Calculated effective electron mass, Poisson's ratio and bulk modulus of crystals of space group Pm-3m

For 13 crystals of space group Pm-3m, Quantum ESPRESSO 7.5 calculations at the PBEsol level give the effective electron mass, Poisson's ratio and bulk modulus shown below.

| crystal | electron mass (mₑ) | Poisson's ratio | bulk modulus (GPa) |
|---|---|---|---|
| Li4H3Cl | 0.53 | 0.16 | 34.5 |
| Rb3KH4 | 0.50 | 0.21 | 13.1 |
| Cs3KH4 | 0.51 | 0.21 | 11.0 |
| Sr3AsCl3 | 0.41 | 0.24 | 35.1 |
| Sr3PCl3 | 0.41 | 0.24 | 37.3 |
| Sr3SbCl3 | 0.41 | 0.24 | 30.1 |
| Sr3NCl3 | 0.43 | 0.24 | 46.8 |
| NaLi3I4 | 0.29 | 0.25 | 20.9 |
| Na8Se3S | 0.24 | 0.25 | 26.1 |
| KLi3I4 | 0.30 | 0.26 | 18.3 |
| Na8S3O | 0.29 | 0.26 | 31.9 |
| Cs3LiF4 | 0.55 | 0.31 | 27.8 |
| Sn3PbF8 | 0.67 | 0.37 | 78.5 |

Sorting by bulk modulus leaves the effective electron mass without a clear pattern. Effective electron mass ranges from 0.24 mₑ for Na8Se3S to 0.67 mₑ for Sn3PbF8. Mean effective electron mass: 0.27 mₑ for the 3 crystals that contain sodium, 0.47 mₑ for the rest.